## Mean nearest-neighbour distance and band gap across crystals that contain copper

The mean nearest-neighbour distance and band gap in this table come from HSE12s calculations in VASP and cover 7 crystals that contain copper. The mean atomic mass needs no calculation and follows directly from each formula. These calculations say nothing about whether every crystal listed here can actually be made, and some are known only on paper.

\begin{tabular}{lrrrr}
\hline
crystal & structure & mean nearest-neighbour distance (Å) & band gap (eV) & mean atomic mass (u) \\
\hline
CuBiS2 & I-42d & 2.4555 & 1.241 & 84.2 \\
ScCuS2 & I-42d & 2.3881 & 2.460 & 43.2 \\
CuInS2 & I-42d & 2.3855 & 1.602 & 60.6 \\
Zn2GaCuS4 & I-42m & 2.3078 & 2.864 & 49.0 \\
ZnBeGaCuS4 & I-4 & 2.1926 & 3.546 & 42.0 \\
Be2GaCuS4 & I-42m & 2.1667 & 3.532 & 34.9 \\
CuAg2C3S3N3 & Cm & 1.5232 & 3.434 & 37.8 \\
\hline
\end{tabular}

- Mean nearest-neighbour distance ranges from 1.5232 Å for CuAg2C3S3N3 up to 2.4555 Å for CuBiS2.
- As a rule, the larger the mean nearest-neighbour distance, the higher the mean atomic mass, although the trend is not strict.
- ScCuS2 does not fit the trend. Compared with CuInS2, its mean nearest-neighbour distance is larger (2.3881 Å against 2.3855 Å), while its mean atomic mass is lower (43.2 u against 60.6 u).